The table below lists the lattice parameter a and band gap of 8 crystals of space group P-3m1 that contain arsenic, as calculated with PBE+D3(BJ) in Quantum ESPRESSO.

| crystal | a (Å) | band gap (eV) |
|---|---|---|
| CaCd2As2 | 4.39 | 0.321 |
| Mg3As2 | 4.23 | 0.922 |
| CaZn2As2 | 4.13 | 0.513 |
| CaBe2As2 | 3.83 | 0.599 |
| AlBAs2 | 3.40 | 0.000 |
| AlB2As3 | 3.37 | 0.000 |
| Cd2As2O5 | 3.27 | 0.000 |
| As2TeC2 | 3.17 | 0.000 |

- Among the crystals in the table, CaCd2As2 has the largest lattice parameter a, at 4.39 Å, while As2TeC2 has the smallest, at 3.17 Å.
- As a rule, those crystals whose band gap is larger also have a lattice parameter a that is larger.
- An exception is CaBe2As2 compared with CaCd2As2. Its band gap is larger: 0.599 eV versus 0.321 eV. Its lattice parameter a is smaller: 3.83 Å versus 4.39 Å.